**Results for point defects in crystals that contain aluminium: maximum shift of a host atom, gap between filled and empty levels, outward shift of the neighbours and defect formation energy**

The maximum shift of a host atom, gap between filled and empty levels, outward shift of the neighbours and defect formation energy of 15 point defects in crystals that contain aluminium were obtained from PBE calculations performed with VASP and are collected in the table.

```
crystal,crystal structure,defect,max. shift of a host atom (Å),gap between filled and empty levels (eV),mean outward shift of neighbours (Å),defect formation energy (eV)
Al3GaO6,R3,"Al vacancy (site 3 of 3), cell of 39 atoms",0.3,0.000,0.2,11.6
Al2GaP3,Cm,"Al vacancy (site 4 of 4), cell of 23 atoms",0.9,0.124,0.3,3.9
Al4Ga3As7,R3m,"As vacancy (site 7 of 7), cell of 41 atoms",0.4,0.000,-0.3,3.8
AlIn3As4,R3m,"In vacancy (site 2 of 3), cell of 31 atoms",0.4,0.000,-0.3,3.1
ScAl2In3N6,P3m1,"N vacancy (next to 1 In and 3 Sc), cell of 35 atoms",0.2,0.000,-0.1,2.9
Al2AsP,P3m1,"P-on-Al antisite (next to 3 As and 1 P), +1.2% biaxial strain in the (0001) plane, cell of 36 atoms",0.1,0.573,0.0,2.6
AlIn3N4,Pm,"N vacancy (site 1 of 4), cell of 31 atoms",0.4,0.000,0.1,2.3
AlGa3Sb2As2,Pmm2,"Ga vacancy (site 2 of 3), cell of 31 atoms",0.5,0.000,-0.3,2.3
AlInSbP,Pmm2,"Sb-on-Al antisite, cell of 32 atoms",0.4,0.295,0.2,1.6
AlGaIn2O6,R3,"In-on-Ga antisite, cell of 40 atoms",0.2,1.878,0.1,0.7
Al6As3PN2,P31m,"P-on-N antisite, cell of 36 atoms",0.4,0.000,0.3,0.4
AlGa3As2P2,R3m,"Ga-on-Al antisite, cell of 32 atoms",0.0,0.911,0.0,0.3
AlGaIn2S6,R3,"Ga-on-In antisite (site 1 of 2), cell of 30 atoms",0.1,0.600,-0.1,0.1
AlGa3P4,Pmm2,"Al-on-Ga antisite (site 2 of 2), cell of 32 atoms",0.0,1.634,0.0,-0.4
AlGa3In2N6,P3m1,"Al-on-In antisite (site 1 of 2), cell of 36 atoms",0.2,0.679,-0.2,-3.5
```

A tendency is observed for the maximum shift of a host atom to be smaller where the gap between filled and empty levels is larger. Not every pair fits. For the Sb-on-Al antisite in AlInSbP the gap between filled and empty levels is 0.295 eV and the maximum shift of a host atom is 0.4 Å. For the N vacancy in ScAl2In3N6 they are 0.000 eV and 0.2 Å. The maximum shift of a host atom of the Sb-on-Al antisite in AlInSbP is larger, although its gap between filled and empty levels is larger. A further exception is observed for the Al vacancy in Al2GaP3 and the Al vacancy in Al3GaO6: the gap between filled and empty levels of the Al vacancy in Al2GaP3 is larger (0.124 eV against 0.000 eV), but its maximum shift of a host atom is larger than that of the Al vacancy in Al3GaO6 (0.9 Å against 0.3 Å).

The defects are treated as neutral, and their energies refer to atoms exchanged with the pure elements.